Listed are 6 crystals of space group I4/mmm that contain nitrogen with their volume per atom, formation energy and lattice parameter c, as calculated with SevenNet-0+D3(BJ) in SevenNet.

```
crystal  volume per atom (Å³)  formation energy (eV/atom)  c (Å)
Th2TeN2                 21.45                       −1.91  12.91
Zr2N2O                  17.99                       −2.02  11.28
Ti2N2O                  14.13                       −1.96   9.86
Th2SN2                  19.54                       −2.01  12.56
Hf2N2O                  17.16                       −2.23  11.04
Th2SeN2                 20.30                       −2.00  12.70
```

The order of the crystals by volume per atom is identical to their order by lattice parameter c. Of the crystals listed, Th2TeN2 has the largest lattice parameter c (12.91 Å) and Ti2N2O the smallest lattice parameter c (9.86 Å). Replacing one element by the next in its group raises the lattice parameter c each time: Th2SN2 12.56 Å, Th2SeN2 12.70 Å, Th2TeN2 12.91 Å.